For 13 crystals of four elements, the mean nearest-neighbour distance, Young's modulus and bulk modulus were computed with PET-MAD-S 1.6+D3(BJ) using UPET, and the results are given in the table.

```json
[
  {"crystal": "Si4GePbN8", "structure": "F-43m", "mean nearest-neighbour distance (Å)": 1.89, "Young's modulus (GPa)": 390, "bulk modulus (GPa)": 251.7},
  {"crystal": "Al2B3As3P2", "structure": "Cm", "mean nearest-neighbour distance (Å)": 2.10, "Young's modulus (GPa)": 183, "bulk modulus (GPa)": 104.1},
  {"crystal": "Al2B3As4P", "structure": "Cm", "mean nearest-neighbour distance (Å)": 2.12, "Young's modulus (GPa)": 179, "bulk modulus (GPa)": 101.7},
  {"crystal": "Ca2ZrHfS6", "structure": "R3", "mean nearest-neighbour distance (Å)": 2.59, "Young's modulus (GPa)": 79, "bulk modulus (GPa)": 74.3},
  {"crystal": "W3MoSe2S6", "structure": "Imm2", "mean nearest-neighbour distance (Å)": 2.42, "Young's modulus (GPa)": 77, "bulk modulus (GPa)": 52.9},
  {"crystal": "Zn3TeSeS", "structure": "Cm", "mean nearest-neighbour distance (Å)": 2.40, "Young's modulus (GPa)": 76, "bulk modulus (GPa)": 61.7},
  {"crystal": "Mo4Te2SeS5", "structure": "Pm", "mean nearest-neighbour distance (Å)": 2.46, "Young's modulus (GPa)": 66, "bulk modulus (GPa)": 43.9},
  {"crystal": "ZrHfTiS6", "structure": "R3", "mean nearest-neighbour distance (Å)": 2.47, "Young's modulus (GPa)": 65, "bulk modulus (GPa)": 40.5},
  {"crystal": "Zn2Cd2SeS3", "structure": "Pmm2", "mean nearest-neighbour distance (Å)": 2.42, "Young's modulus (GPa)": 60, "bulk modulus (GPa)": 65.7},
  {"crystal": "ZrHf3Te3Se5", "structure": "Pm", "mean nearest-neighbour distance (Å)": 2.72, "Young's modulus (GPa)": 50, "bulk modulus (GPa)": 30.1},
  {"crystal": "Sb4Te2Se3S", "structure": "Cm", "mean nearest-neighbour distance (Å)": 2.79, "Young's modulus (GPa)": 44, "bulk modulus (GPa)": 30.3},
  {"crystal": "Ga12Te9SeS2", "structure": "P31m", "mean nearest-neighbour distance (Å)": 2.51, "Young's modulus (GPa)": 44, "bulk modulus (GPa)": 27.8},
  {"crystal": "Al4Te2SeS", "structure": "P31m", "mean nearest-neighbour distance (Å)": 2.50, "Young's modulus (GPa)": 38, "bulk modulus (GPa)": 23.6}
]
```

As a rule, though with some exceptions, the mean nearest-neighbour distance is smaller for crystals whose bulk modulus is higher. Against this tendency, the mean nearest-neighbour distance of Ca2ZrHfS6 is larger than that of Mo4Te2SeS5, 2.59 Å as opposed to 2.46 Å, even though Ca2ZrHfS6 has the higher bulk modulus of the two (74.3 GPa as opposed to 43.9 GPa). Values of the mean nearest-neighbour distance extend from 2.79 Å in the case of Sb4Te2Se3S to 1.89 Å in the case of Si4GePbN8.